In this section we turn to 11 films with (001) faces, whose net spin moment per atom and density of states near the Fermi level were calculated with LDA using SIESTA and are set out in the table below. Before these calculations were made, the structures had been relaxed with a different method, PBEsol.

\begin{tabular}{lrrrr}
\hline
crystal & crystal structure & film & net moment per atom (μB) & DOS within 0.2 eV of the Fermi level (states/eV per atom) \\
\hline
GaMo4S8(001) & F-43m & 9.7 Å & 0.0 & 0.461 \\
CoRuSiGe(001) & P2\_1 & 9.4 Å & 0.0 & 0.892 \\
CoRu3(001) & C2/m & 9.1 Å & 0.2 & 1.590 \\
NiPd(001) & C2/m & 17.3 Å & 0.5 & 1.620 \\
AlCoRu(001) & Cmcm & 10.6 Å & 0.6 & 1.256 \\
MnAlGe(001) & P4/nmm & 11.7 Å & 0.7 & 0.715 \\
MnSe2(001) & Pa-3 & 11.6 Å & 0.7 & 0.806 \\
Co2NiCu2(001) & Immm & 6.2 Å & 0.8 & 1.578 \\
CoPt(001) & – & 9 Å, Pt at the surface & 1.1 & 1.331 \\
MnFe2Ni3(001) & P2/m & 18.2 Å & 1.5 & 1.164 \\
FeCo(001) & Imma & 7.9 Å & 2.2 & 0.861 \\
\hline
\end{tabular}

As far as this set of crystals is concerned, the net spin moment per atom gives no clear indication of the density of states near the Fermi level.